Using LAMMPS 22 Jul 2025 with Tersoff, we calculated the volume per atom, density and lattice parameter b of 16 crystals of space group Cm that contain germanium. The results are tabulated here.

| crystal | volume per atom (Å³) | density (g/cm³) | b (Å) |
|---|---|---|---|
| Si13Ge | 20.206 | 2.57 | 3.85 |
| Si11Ge | 20.234 | 2.61 | 3.85 |
| Si9Ge | 20.274 | 2.67 | 3.86 |
| Si7Ge | 20.332 | 2.75 | 3.86 |
| Si13Ge3 | 20.485 | 2.95 | 3.87 |
| Si4Ge | 20.517 | 2.99 | 3.87 |
| Si5Ge2 | 20.733 | 3.27 | 3.89 |
| Si7Ge3 | 20.763 | 3.31 | 3.89 |
| Si9Ge5 | 20.910 | 3.49 | 3.90 |
| Si7Ge5 | 21.062 | 3.68 | 3.91 |
| Si3Ge2 | 21.018 | 3.63 | 3.91 |
| Si5Ge | 22.421 | 2.63 | 3.93 |
| Si5Ge7 | 21.491 | 4.18 | 3.94 |
| Si3Ge13 | 22.106 | 4.83 | 3.97 |
| SiGe7 | 22.277 | 5.00 | 3.98 |
| SiGe11 | 22.393 | 5.11 | 3.99 |

The data show a tendency for volume per atom to be larger where lattice parameter b is larger. This does not hold for Si3Ge13 and Si5Ge: Si3Ge13 has the larger lattice parameter b (3.97 Å against 3.93 Å), but its volume per atom is smaller (22.106 Å³ against 22.421 Å³). We find the smallest volume per atom for Si13Ge, 20.206 Å³, and the largest for Si5Ge, 22.421 Å³.